The table below lists the Poisson's ratio, elastic constant C13 and lattice thermal conductivity at 300 K of 10 crystals that contain nitrogen, calculated with PBEsol in VASP.

```json
[
  {"crystal": "Li2HfN2 (P-3m1)", "Poisson's ratio": 0.1606, "C13 (GPa)": 59, "lattice thermal conductivity at 300 K (W/(m K))": 14.7},
  {"crystal": "SiGe5N8 (R-3m)", "Poisson's ratio": 0.2052, "C13 (GPa)": 83, "lattice thermal conductivity at 300 K (W/(m K))": 48.2},
  {"crystal": "AlB2N3 (I-4m2)", "Poisson's ratio": 0.2057, "C13 (GPa)": 175, "lattice thermal conductivity at 300 K (W/(m K))": 194.4},
  {"crystal": "SrZn2N2 (P-3m1)", "Poisson's ratio": 0.2239, "C13 (GPa)": 76, "lattice thermal conductivity at 300 K (W/(m K))": 8.9},
  {"crystal": "LuScInN3 (I4mm)", "Poisson's ratio": 0.2268, "C13 (GPa)": 116, "lattice thermal conductivity at 300 K (W/(m K))": 11.3},
  {"crystal": "YInN2 (I4_1/amd)", "Poisson's ratio": 0.2573, "C13 (GPa)": 124, "lattice thermal conductivity at 300 K (W/(m K))": 9.0},
  {"crystal": "MgGa2GeN4 (I-4)", "Poisson's ratio": 0.2707, "C13 (GPa)": 138, "lattice thermal conductivity at 300 K (W/(m K))": 75.3},
  {"crystal": "InBN2 (P-4m2)", "Poisson's ratio": 0.2791, "C13 (GPa)": 155, "lattice thermal conductivity at 300 K (W/(m K))": 40.2},
  {"crystal": "Ga2InN3 (I-4m2)", "Poisson's ratio": 0.2881, "C13 (GPa)": 135, "lattice thermal conductivity at 300 K (W/(m K))": 83.4},
  {"crystal": "ScAlGa2N4 (P-42m)", "Poisson's ratio": 0.3154, "C13 (GPa)": 145, "lattice thermal conductivity at 300 K (W/(m K))": 59.2}
]
```

- In general, a higher elastic constant C13 goes with a higher lattice thermal conductivity at 300 K, although the trend is not strict.
- One counterexample is InBN2, whose elastic constant C13 of 155 GPa is higher than that of Ga2InN3 (135 GPa). Its lattice thermal conductivity at 300 K of 40.2 W/(m K) is nevertheless lower than the 83.4 W/(m K) found for Ga2InN3.
- The elastic constant C13 ranges from 59 GPa for Li2HfN2 to 175 GPa for AlB2N3.